Values: band gaps of 10 crystals that contain cobalt, obtained from G0W0@PBE calculations run in VASP. Before these calculations, the structures were relaxed using r2SCAN. Unlike the other columns, the mean atomic mass is fixed by the formula.

| crystal | structure | mean atomic mass (u) | band gap (eV) |
|---|---|---|---|
| LiCoO2 | R-3m | 24 | 1.9 |
| NaCoO2 | R-3m | 28 | 1.9 |
| TiCoSb | half-Heusler | 76 | 1.4 |
| ZrTiCo2P2 | P-4m2 | 53 | 1.4 |
| CoAsS | P2_13 | 55 | 1.4 |
| ZrTiCo2As2 | P-4m2 | 68 | 1.3 |
| CoAsS | Pca2_1 | 55 | 1.2 |
| ZrTiCo2Sb2 | P-4m2 | 83 | 1.1 |
| ZrTiCo2Bi2 | P-4m2 | 112 | 0.9 |
| GaCo | CsCl type | 64 | 0.0 |

- In most pairs of crystals, the one with the higher mean atomic mass has the smaller band gap.
- TiCoSb goes against this: its mean atomic mass is higher than that of CoAsS (Pca2_1) (76 u against 55 u), yet its band gap is larger (1.4 eV against 1.2 eV).
- ZrTiCo2Sb2 and GaCo form one more exception, as ZrTiCo2Sb2 has the higher mean atomic mass of the two (83 u and 64 u) but a larger band gap (1.1 eV and 0.0 eV).
- For ZrTiCo2P2 1.4 eV, ZrTiCo2As2 1.3 eV, ZrTiCo2Sb2 1.1 eV, ZrTiCo2Bi2 0.9 eV, where only one element changes down its group, the band gap declines at each step.